Below are minimum direct gaps for 12 crystals that contain scandium. The values come from PBEsol calculations run in VASP. Before these calculations, all structures had been relaxed with PBE. Unlike the other columns, the mean atomic mass needs no calculation. The formula fixes it.

| crystal | structure | mean atomic mass (u) | minimum direct gap (eV) |
|---|---|---|---|
| Sc4AlN5 | C2/m | 27.68 | 1.25 |
| YScAl2O6 | P4/mmm | 28.38 | 2.48 |
| ScNbO4 | Cmmm | 33.64 | 2.13 |
| ScAlGa6O12 | P1 | 34.11 | 2.58 |
| ScAl2BiO6 | R3 | 40.39 | 3.02 |
| ScAl2InCd2O8 | Pm | 40.47 | 1.56 |
| Sc2AlIn2N5 | I4mm | 41.66 | 0.47 |
| ScTaO4 | P2/c | 48.32 | 3.97 |
| YScInN3 | P3m1 | 48.45 | 1.98 |
| ScBiO3 | R3m | 60.39 | 3.36 |
| Ba2ScTaS6 | R-3 | 69.29 | 0.70 |
| Cs2ScInBr6 | Fm-3m | 90.50 | 2.35 |

3.97 eV for ScTaO4 is the largest minimum direct gap listed. The smallest is 0.47 eV, for Sc2AlIn2N5. No clear link between mean atomic mass and minimum direct gap appears here. Nearly equal mean atomic mass (40.39 u for ScAl2BiO6, 40.47 u for ScAl2InCd2O8) comes here with clearly different minimum direct gap, 3.02 eV against 1.56 eV.

Whether every one of these crystals can be made is not shown by such calculations. Some are known only on paper.